Entries: 11 point defects in crystals that contain selenium. For each, maximum shift of a host atom, outward shift of the neighbours, defect formation energy and maximum gap near the Fermi level as calculated with r2SCAN (unnamed code).

| crystal | crystal structure | defect | max. shift of a host atom (Å) | mean outward shift of neighbours (Å) | defect formation energy (eV) | max. gap near the Fermi level (eV) |
|---|---|---|---|---|---|---|
| Cd5Te2SeS2 | R3m | Se-on-Te antisite (site 1 of 2), cell of 30 atoms | 0.136 | -0.1 | -0.534 | 0.42 |
| MgCdSeS | Pmm2 | S-on-Se antisite, cell of 32 atoms | 0.096 | -0.1 | -0.266 | 2.18 |
| Cd2SeS | I-42d | Se-on-S antisite, cell of 40 atoms | 0.088 | 0.1 | 0.140 | 1.25 |
| In8TeSeS6 | Cm | Se-on-S antisite (site 4 of 4), cell of 32 atoms | 0.107 | 0.1 | 0.173 | 1.49 |
| Zn3Hg2Se5 | R3m | Se vacancy (site 2 of 5), cell of 29 atoms | 0.686 | -0.4 | 1.447 | 0.59 |
| Ge3SnTe2Se2 | Pm | Sn-on-Te antisite (6-fold site), cell of 32 atoms | 0.335 | -0.1 | 1.515 | 0.20 |
| InCuSe2 | P-4m2 | Se vacancy, cell of 31 atoms | 0.589 | 0.1 | 2.248 | 0.43 |
| ZnCd5Se3S3 | P3m1 | Se vacancy (site 2 of 3), cell of 47 atoms | 0.781 | -0.5 | 2.959 | 1.28 |
| Zn4Te2SeS | Cm | Zn-on-S antisite, cell of 32 atoms | 0.498 | 0.2 | 4.443 | 0.80 |
| Zr2Sn2SeS7 | Cm | Zr vacancy (next to 5 S and 1 Se), cell of 23 atoms | 0.802 | -0.2 | 6.436 | 0.97 |
| Sc2SeO2 | I4/mmm | Sc vacancy, cell of 44 atoms | 0.181 | 0.1 | 9.503 | 1.90 |

Where the maximum shift of a host atom is larger, the defect formation energy is mostly higher too. The Se vacancy in Zn3Hg2Se5 vs the Sc vacancy in Sc2SeO2: the maximum shift of a host atom of the Se vacancy in Zn3Hg2Se5 is larger (0.686 Å vs 0.181 Å), its defect formation energy lower (1.447 eV vs 9.503 eV). Contrary to the trend.

Defect energies: neutral defects, atoms exchanged with the pure elements.